# The band gap and elastic constant C12 of crystals with the cubic perovskite structure that contain oxygen

Listed are 6 crystals with the cubic perovskite structure that contain oxygen with their band gap and elastic constant C12, each calculated with vdW-DF-cx in VASP 6.6.1.

```
crystal  band gap (eV)  C12 (GPa)
TiGeO3             2.0     120.47
GeSnO3             1.7      92.70
HfGeO3             1.5      83.71
ZrGeO3             1.4      83.81
BaNbO3             0.0      99.94
LaNbO3             0.0     114.96
```

No crystal in the table exceeds the elastic constant C12 of TiGeO3 (120.47 GPa), and none falls below that of HfGeO3 (83.71 GPa). The values of band gap and elastic constant C12 in the table appear unrelated. The series TiGeO3 120.47 GPa, ZrGeO3 83.81 GPa, HfGeO3 83.71 GPa changes one element down a group, and the elastic constant C12 decreases at each step.